The table lists the density of states near the Fermi level and work function of 12 films that contain aluminium, calculated with LDA in CP2K. Before these calculations, the structures were relaxed with a different method, PBEsol.

```
crystal           crystal structure                     film  DOS within 0.2 eV of the Fermi level (states/eV per atom)  work function (eV)
AlNi3(311)               Cu3Au type                    5.3 Å                                                       1.18                4.66
Al2CoNi(110)                 P4/mmm                    4.0 Å                                                       0.85                4.83
MnAlCdCu(110)                  P4mm                    4.0 Å                                                       0.79                4.52
TiAl2(100)                     Cmmm                    7.8 Å                                                       0.76                4.32
Ti4Al2CN(10-10)               P-3m1                   13.0 Å                                                       0.65                3.69
MnAl2Cu(110)                 P4/mmm                    7.9 Å                                                       0.58                4.75
Al3InAs4(100)                I4/mmm                    8.1 Å                                                       0.56                4.85
Al2Cu(110)             antifluorite                    8.1 Å                                                       0.47                4.69
Al16Ga2In3(100)                   –  14 Å, Ga at the surface                                                       0.42                4.26
ZnAl3C3(11-20)                  R3m                    8.4 Å                                                       0.38                4.97
Al3Cu2(001)                    Immm                   20.8 Å                                                       0.30                4.20
TiAlBi2O6(11-20)                R-3                    8.3 Å                                                       0.16                4.48
```

In this table, the density of states near the Fermi level and the work function show no clear relation to each other. Among these crystals, the work function is largest for ZnAl3C3(11-20) and smallest for Ti4Al2CN(10-10), at 4.97 eV and 3.69 eV respectively. Grouping the table shows a mean work function of 4.16 eV among the 3 crystals that contain titanium and of 4.64 eV among the remainder.